Point defects in crystals that contain zinc: change in volume per atom, distance to the site's neighbours and maximum gap near the Fermi level

This table contains 12 point defects in crystals that contain zinc with their change in volume per atom, distance to the site's neighbours and maximum gap near the Fermi level, calculated with PBEsol in the unnamed code.

```
crystal    crystal structure                      defect  change in volume (%)  mean distance to neighbours (Å)  max. gap near the Fermi level (eV)
ZnO              zinc blende                     3.7% Pb                  2.21                           2.2697                                 0.6
ZnSnF6                   R-3  Pb-doped, cell of 32 atoms                  1.05                           2.0836                                 2.8
ZnCu2GeS4             Pmn2_1                      25% Ga                  1.10                           2.3084                                 0.2
ZnSi2SnO7                 C2  Ge-doped, cell of 33 atoms                  1.41                           1.7617                                 2.9
ZnTe             zinc blende                    12.5% Ga                  2.51                           2.7318                                 0.4
ZnGa2O4               spinel  Pb-doped, cell of 28 atoms                  5.08                           2.2555                                 1.4
TiZnO3                   R-3  Hg-doped, cell of 40 atoms                  2.30                           2.3092                                 2.8
Zn2GaNO2              Cmc2_1  Ge-doped, cell of 36 atoms                  0.75                           1.8433                                 1.0
Zn5Se2S3                 R3m   I-doped, cell of 30 atoms                  4.68                           2.7816                                 1.3
MgZnO2                  P3m1  La-doped, cell of 36 atoms                  4.41                           2.2578                                 1.6
MgZn2CdS4               P3m1  Hg-doped, cell of 32 atoms                  0.15                           2.5040                                 1.4
MgZn2O3                   Cm  La-doped, cell of 36 atoms                  4.26                           2.2600                                 1.3
```

The largest change in volume per atom in the table is that of Pb-doped ZnGa2O4 (5.08 %), the smallest that of Hg-doped MgZn2CdS4 (0.15 %). No clear dependence of change in volume per atom on distance to the site's neighbours is apparent in these data. ZnO with 3.7% Pb and La-doped MgZn2O3 have nearly the same distance to the site's neighbours (2.2697 Å and 2.2600 Å) but clearly different change in volume per atom (2.21 % and 4.26 %).